Table of Young's modulus and longitudinal speed of sound for crystals that contain oxygen

We use SevenNet to calculate, with SevenNet-l3i5, the Young's modulus and longitudinal speed of sound of 8 crystals that contain oxygen. The table collects the results.

| crystal | Young's modulus (GPa) | longitudinal speed of sound (km/s) |
|---|---|---|
| Mg2TiGeO6 (R3) | 205.8 | 7.976 |
| KLiTa2O6 (Fm-3m) | 270.7 | 7.137 |
| SrSb2O6 (P-31m) | 114.2 | 5.326 |
| AlInO3 (C2/m) | 160.4 | 6.538 |
| Sr6GaBiO2 (P4/mmm) | 44.1 | 3.244 |
| ZrGe2S2O4 (P1) | 53.3 | 4.175 |
| Sr2ZrSnO6 (Pmm2) | 164.8 | 6.279 |
| NaSbO2 (R-3m) | 89.4 | 4.798 |

We find the highest longitudinal speed of sound for Mg2TiGeO6, at 7.976 km/s, and the lowest longitudinal speed of sound for Sr6GaBiO2, at 3.244 km/s. Where the Young's modulus is higher, the longitudinal speed of sound tends to be higher too. Compare KLiTa2O6 and Mg2TiGeO6. The Young's modulus of KLiTa2O6 is higher, 270.7 GPa against 205.8 GPa, but its longitudinal speed of sound is lower: 7.137 km/s against 7.976 km/s.